Effective electron mass, formation energy and band gap for a set of crystals that contain oxygen

The following table gives effective electron mass, formation energy and band gap for each of 20 crystals that contain oxygen, as calculated at the PBEsol level in VASP.

| crystal | electron mass (mₑ) | formation energy (eV/atom) | band gap (eV) |
|---|---|---|---|
| SiO2 (P6_222) | 0.523 | −2.8768 | 5.52 |
| Na2SO4 (Fddd) | 0.523 | −1.9111 | 5.09 |
| BaSrHfSnO6 (I-4) | 0.375 | −2.9213 | 4.01 |
| Ti2GeSnO8 (R3m) | 1.764 | −2.2528 | 3.66 |
| Sr2TaAlO6 (C2/m) | 0.767 | −3.2016 | 3.59 |
| La2MgSnO6 (P4/mmm) | 0.731 | −2.7689 | 2.99 |
| TiO2 (Pbcn) | 1.945 | −3.1515 | 2.63 |
| CsRb3O4 (C2) | 0.624 | −1.0966 | 1.78 |
| NaSb3H2O9 (P-1) | 0.400 | −1.3233 | 1.67 |
| KAl4IO6 (P6/mmm) | 0.335 | −2.2797 | 1.60 |
| ZrGe3O8 (Immm) | 0.274 | −2.1325 | 1.58 |
| SrLi2Nb2O7 (I4/mmm) | 0.404 | −2.7943 | 1.55 |
| SiGeSn2O8 (P2_1) | 0.234 | −1.9664 | 1.40 |
| BaCaSn4Pb2O12 (P4/mmm) | 0.232 | −1.8593 | 1.33 |
| BaSn3Pb2O9 (P4/mmm) | 0.224 | −1.7510 | 1.19 |
| AgAu3Bi4O8 (Imm2) | 0.329 | −0.7903 | 0.97 |
| Mg2Zn5O7 (R3m) | 0.197 | −1.8250 | 0.93 |
| NaCuO (P4/mmm) | 0.542 | −0.9050 | 0.41 |
| SnSeO4 (Cmmm) | 0.432 | −1.0900 | 0.38 |
| Cu5Au3O4 (C2) | 1.557 | −0.2281 | 0.30 |

- There is a general tendency for the formation energy to be lower in crystals whose band gap is larger.
- Against this trend, Na2SO4 has a larger band gap than SrLi2Nb2O7 (5.09 eV versus 1.55 eV), and still the formation energy of Na2SO4 is higher: −1.9111 eV/atom against −2.7943 eV/atom.
- Among these crystals, Cu5Au3O4 has the highest formation energy (−0.2281 eV/atom), while Sr2TaAlO6 has the lowest (−3.2016 eV/atom).
- Among the entries, 3 contain strontium. Their mean formation energy is −2.9724 eV/atom, compared with −1.7770 eV/atom for the rest.